For 6 crystals that contain antimony, density, volume per atom and elastic constant C33 were calculated with r2SCAN in the unnamed code and are tabulated below.

| crystal | structure | density (g/cm³) | volume per atom (Å³) | C33 (GPa) |
|---|---|---|---|---|
| GaIn6Sb7 | R3 | 5.58 | 34.2 | 84.94 |
| Ga2In5Sb7 | R3m | 5.55 | 33.4 | 86.02 |
| AlInSbAs | P3m1 | 4.86 | 28.9 | 119.83 |
| CdSbO3 | R3 | 6.93 | 13.5 | 141.89 |
| Cd2BiSbO6 | R3 | 7.92 | 13.7 | 142.49 |
| PtSb | NiAs type | 12.59 | 20.9 | 247.01 |

The elastic constant C33 ranges from 84.94 GPa for GaIn6Sb7 to 247.01 GPa for PtSb. Elastic constant C33 and density tend to increase together across the table. Counter to this, the density of AlInSbAs (4.86 g/cm³) is lower than that of GaIn6Sb7 (5.58 g/cm³), although AlInSbAs has the higher elastic constant C33 (119.83 GPa against 84.94 GPa). Averaged over the 3 crystals that contain indium, the elastic constant C33 is 96.93 GPa. The remaining crystals average 177.13 GPa.